**Table of Poisson's ratio, band gap and volume per atom for crystals of space group Pmc2_1**

Here 6 crystals of space group Pmc2_1 are listed with Poisson's ratio, band gap and volume per atom. These values were calculated in the unnamed code with rVV10.

| crystal | Poisson's ratio | band gap (eV) | volume per atom (Å³) |
|---|---|---|---|
| GePbSe2 | 0.2966 | 0.6 | 27.43 |
| GeSnTe2 | 0.2868 | 0.3 | 31.95 |
| GeSnSe2 | 0.2718 | 0.6 | 26.93 |
| Sn2SeS | 0.2678 | 0.7 | 27.51 |
| Ge2SeS | 0.2616 | 1.1 | 23.60 |
| GeSnS2 | 0.2516 | 1.0 | 24.04 |

The table shows a tendency. As the volume per atom grows, the band gap mostly falls. One exception is Sn2SeS. Its volume per atom of 27.51 Å³ exceeds the 26.93 Å³ of GeSnSe2. Its band gap, 0.7 eV, is nevertheless larger than the 0.6 eV of GeSnSe2.

The volume per atom ranges from 23.60 Å³ for Ge2SeS to 31.95 Å³ for GeSnTe2. In the series GeSnS2 24.04 Å³, GeSnSe2 26.93 Å³, GeSnTe2 31.95 Å³, one element moves down a group. The volume per atom grows with every step.